Calculated maximum atomic spin moments of crystals of four elements

The table lists the maximum atomic spin moments of 11 crystals of four elements, calculated with AM05 in SIESTA 5.4.2. Structures come from an earlier relaxation with PBE. The mean atomic mass is not a calculated result. It follows from the formula.

```json
[
  {"crystal": "FeCuRh2F12", "structure": "P-1", "max. spin moment of an atom (μB)": 4.00, "mean atomic mass (u)": 35},
  {"crystal": "MnCuRh2F12", "structure": "P-1", "max. spin moment of an atom (μB)": 2.97, "mean atomic mass (u)": 35},
  {"crystal": "Cr3Mo3CN5", "structure": "P3m1", "max. spin moment of an atom (μB)": 2.48, "mean atomic mass (u)": 44},
  {"crystal": "Mn6AlGaC2", "structure": "Fm-3m", "max. spin moment of an atom (μB)": 1.41, "mean atomic mass (u)": 45},
  {"crystal": "Sr2CuWO6", "structure": "I4/m", "max. spin moment of an atom (μB)": 0.45, "mean atomic mass (u)": 52},
  {"crystal": "LiTiPbH6", "structure": "F-43m", "max. spin moment of an atom (μB)": 0.27, "mean atomic mass (u)": 30},
  {"crystal": "Hg3Ru9B2C", "structure": "P-3m1", "max. spin moment of an atom (μB)": 0.10, "mean atomic mass (u)": 103},
  {"crystal": "Nb3Mo3CN5", "structure": "P3m1", "max. spin moment of an atom (μB)": 0.01, "mean atomic mass (u)": 54},
  {"crystal": "TiAl2Co2W", "structure": "P-4m2", "max. spin moment of an atom (μB)": 0.00, "mean atomic mass (u)": 67},
  {"crystal": "Hg3Ru9BC2", "structure": "P-3m1", "max. spin moment of an atom (μB)": 0.00, "mean atomic mass (u)": 103},
  {"crystal": "TiAl2Co2W", "structure": "C222_1", "max. spin moment of an atom (μB)": 0.00, "mean atomic mass (u)": 67}
]
```

- Crystals with a larger maximum atomic spin moment mostly have a lower mean atomic mass.
- The tendency does not hold for Cr3Mo3CN5 and LiTiPbH6. With a maximum atomic spin moment of 2.48 μB against 0.27 μB, Cr3Mo3CN5 still has a mean atomic mass of 44 u, which is higher than the 30 u of LiTiPbH6.
- The 3 crystals that contain copper have a mean maximum atomic spin moment of 2.47 μB, the others one of 0.53 μB.